Computed band gap, formation energy, volume per atom and density for crystals of space group Fm-3m

For 13 crystals of space group Fm-3m, the band gap, formation energy, volume per atom and density were calculated with LAK using VASP. The results are tabulated below.

```
crystal	band gap (eV)	formation energy (eV/atom)	volume per atom (Å³)	density (g/cm³)
Y6Al2O	0.00	-0.858	25.1	4.4
Ca6SiGeN2	0.00	-0.706	22.3	2.7
Cs2SiF6	7.99	-3.447	19.0	4.0
Ta3Mo	0.00	-0.052	18.2	14.6
Pt7Sn	0.00	-0.170	16.5	18.6
Sr2HfPbO6	3.00	-2.814	14.8	7.4
Ba2NaReO6	2.24	-2.569	14.7	6.5
Sr2SnPbO6	0.39	-2.207	14.5	6.8
Ba2TiSnO6	3.35	-3.011	13.8	6.5
Sr2ZrTiO6	3.01	-3.562	13.4	5.1
AlCu3	0.00	-0.164	12.6	7.2
Sr2ZrFeO6	0.00	-2.896	12.5	5.5
Li2TaNbO6	2.55	-2.802	12.4	5.2
```

Where the band gap was larger, the formation energy was usually lower. An exception appeared between Sr2SnPbO6 and Sr2ZrFeO6. The band gap was 0.39 eV for Sr2SnPbO6 and 0.00 eV for Sr2ZrFeO6, but the formation energy was -2.207 eV/atom and -2.896 eV/atom, so the formation energy of Sr2SnPbO6 was higher. Averaged over the 8 crystals that contain oxygen, the formation energy was -2.590 eV/atom, against -0.908 eV/atom for the rest.